All values in the table below are results of calculations with PBEsol in the unnamed plane-wave code. They give the band gap and density of 9 crystals that contain sulfur.

| crystal | band gap (eV) | density (g/cm³) |
|---|---|---|
| Li2SO4 (P2_1/c) | 6.130 | 2.2 |
| Ga2FeS4 (P-42m) | 0.000 | 3.8 |
| MgNb2S4 (Pnnm) | 0.424 | 4.5 |
| Zn3SeS2 (Cm) | 1.673 | 4.6 |
| CdCu2SnTeS3 (Cm) | 0.000 | 5.3 |
| GeBi2Te2S2 (Imm2) | 0.000 | 6.6 |
| HgTe4S (Pmmn) | 0.000 | 6.9 |
| Lu3ZrS4 (Pm-3m) | 0.000 | 8.4 |
| PaSO (half-Heusler) | 0.000 | 8.7 |

With respect to the density, the extremes are PaSO at 8.7 g/cm³ and Li2SO4 at 2.2 g/cm³. A higher density goes, as a rule, with a smaller band gap. The tendency does not hold for Zn3SeS2 and Ga2FeS4. With a density of 4.6 g/cm³, Zn3SeS2 exceeds Ga2FeS4 (3.8 g/cm³), but the band gap of Zn3SeS2, 1.673 eV, is larger than that of Ga2FeS4, 0.000 eV.

Measured band gaps are usually larger than those calculated with PBEsol.